Surface energy and density of states near the Fermi level computed for films with (100) faces

Below you will find 7 films with (100) faces, each with its surface energy and density of states near the Fermi level as calculated in Quantum ESPRESSO with PBEsol.

| crystal | crystal structure | film | surface energy (J/m²) | DOS within 0.2 eV of the Fermi level (states/eV per atom) |
|---|---|---|---|---|
| InAgSe2(100) | P4/nmm | 5.9 Å | 0.559 | 0.576 |
| Ta2NbC3(100) | C2/m | 20.0 Å | 1.788 | 0.282 |
| Hf4ZnAu(100) | C2/m | 17.0 Å | 2.749 | 1.138 |
| Ag3Sb(100) | Pmmn | 12.0 Å | 0.656 | 0.278 |
| CuSe2(100) | Pnnm | 12.4 Å | 0.538 | 0.478 |
| Al4Ni3Pt(100) | Cmmm | 14.6 Å | 2.340 | 0.450 |
| TiSe(100) | Pnma | 6.4 Å | 1.372 | 0.908 |

Of the crystals in the table, Hf4ZnAu(100) has the highest surface energy (2.749 J/m²) and CuSe2(100) the lowest surface energy (0.538 J/m²). In this table the density of states near the Fermi level and the surface energy show no clear relation to each other.

Among the 3 crystals that contain selenium, the surface energy averages 0.823 J/m², while the other crystals average 1.883 J/m². The density of states near the Fermi level is almost identical for Ta2NbC3(100) and Ag3Sb(100), at 0.282 states/eV per atom and 0.278 states/eV per atom. Their surface energy is not: 1.788 J/m² for Ta2NbC3(100) and 0.656 J/m² for Ag3Sb(100).